# Calculated densities of states near the Fermi level for crystals that contain molybdenum

What you see in the table are the densities of states near the Fermi level of 16 crystals that contain molybdenum, calculated with rev-vdW-DF2 using VASP. We took the structures as relaxed with PBEsol and did not relax them again. Unlike the other columns, the mean atomic mass is fixed by the formula alone.

```
crystal,structure,DOS within 0.2 eV of the Fermi level (states/eV per atom),mean atomic mass (u)
MoSi2,I4/mmm,0.08,51
WMoB8,C2/m,0.09,37
MoB2,R-3m,0.31,39
MoC,NiAs type,0.38,54
MoP,WC type,0.38,63
TiNb2MoN4,P-3m1,0.40,48
ZrHf2MoN4,P3m1,0.41,75
MoP,NiAs type,0.43,63
CrMoC2,P-3m1,0.45,43
AlNiCuMo,P4mm,0.51,61
WMo,Pmm2,0.54,140
Al4Ni2Mo3,C222,0.81,57
Ir9Mo,P-6m2,1.07,183
Nb7Mo,I4/mmm,1.28,93
Rh9Mo,P-6m2,1.43,102
Co2Mo,cubic Laves,1.74,71
```

Roughly speaking, the crystals that have the higher mean atomic mass are also the ones with the higher density of states near the Fermi level, though there are exceptions. ZrHf2MoN4 and Al4Ni2Mo3 go against the trend. ZrHf2MoN4 has the higher mean atomic mass of the two (75 u versus 57 u), but its density of states near the Fermi level of 0.41 states/eV per atom is lower than the 0.81 states/eV per atom we get for Al4Ni2Mo3. The density of states near the Fermi level spans from 0.08 states/eV per atom for MoSi2 up to 1.74 states/eV per atom for Co2Mo.